Using MS2 in GPAW, we calculated the band gaps of 14 crystals that contain bismuth, and the results are listed below. The structures used here had been relaxed beforehand with a different method, PBEsol. Mean atomic mass needs no calculation of the crystal. It is fixed by the formula.

| crystal | structure | band gap (eV) | mean atomic mass (u) |
|---|---|---|---|
| Cu3Sn2Bi3 | Pmm2 | 0.0 | 132 |
| ScBiO3 | P3m1 | 1.4 | 60 |
| Li2PbBiP | P4mm | 0.0 | 92 |
| Na3Bi | P6_3/mmc | 0.0 | 69 |
| AlBiO3 | P4mm | 1.9 | 57 |
| MnBi | NiAs type | 0.0 | 132 |
| AlB2BiO6 | C2 | 4.3 | 35 |
| Cs3Bi | Fm-3m | 0.8 | 152 |
| YNiBi | half-Heusler | 0.2 | 119 |
| SrBi2O6 | P-31m | 1.7 | 67 |
| B3BiO6 | C2 | 4.0 | 34 |
| AlIn3Bi4 | P3m1 | 0.0 | 151 |
| Na3Bi | Fm-3m | 0.0 | 69 |
| Al4BiSbP2 | Pmm2 | 0.5 | 63 |

- On the whole, band gap and mean atomic mass pull in opposite directions here: where the band gap is larger, the mean atomic mass is usually lower.
- Exceptions exist. Take Cs3Bi: its band gap, 0.8 eV, is larger than that of Na3Bi (P6_3/mmc), 0.0 eV. Yet its mean atomic mass, 152 u, is higher than that of Na3Bi (P6_3/mmc), 69 u.
- On average, the band gap is 2.7 eV for the 5 crystals that contain oxygen, and 0.2 eV for the others.